This brief covers 6 crystals that contain nitrogen. For each, it gives elastic constant C11, longitudinal speed of sound and formation energy. The values come from PET-OMat-S calculations run in UPET 0.3.1.

<table>
<tr><th>crystal</th><th>structure</th><th>C11 (GPa)</th><th>longitudinal speed of sound (km/s)</th><th>formation energy (eV/atom)</th></tr>
<tr><td>ScAl5N6</td><td>R3</td><td>325.5</td><td>9.69</td><td>-1.466</td></tr>
<tr><td>CdGeAsN</td><td>P3m1</td><td>120.6</td><td>4.33</td><td>0.115</td></tr>
<tr><td>Ti4AlCoN2</td><td>P-6m2</td><td>295.5</td><td>7.41</td><td>-1.086</td></tr>
<tr><td>YSc3InN5</td><td>R3m</td><td>348.3</td><td>7.77</td><td>-1.448</td></tr>
<tr><td>Zr3WN4</td><td>Pm-3m</td><td>513.0</td><td>6.66</td><td>-1.301</td></tr>
<tr><td>Ga8P3N5</td><td>P3m1</td><td>185.5</td><td>6.21</td><td>-0.262</td></tr>
</table>

The trend is negative. A higher formation energy usually comes with a lower longitudinal speed of sound. Ti4AlCoN2 and Zr3WN4 form an exception. Ti4AlCoN2 has a higher formation energy (-1.086 eV/atom against -1.301 eV/atom). Its longitudinal speed of sound is higher all the same (7.41 km/s against 6.66 km/s). For formation energy, CdGeAsN leads with 0.115 eV/atom. ScAl5N6 comes last with -1.466 eV/atom.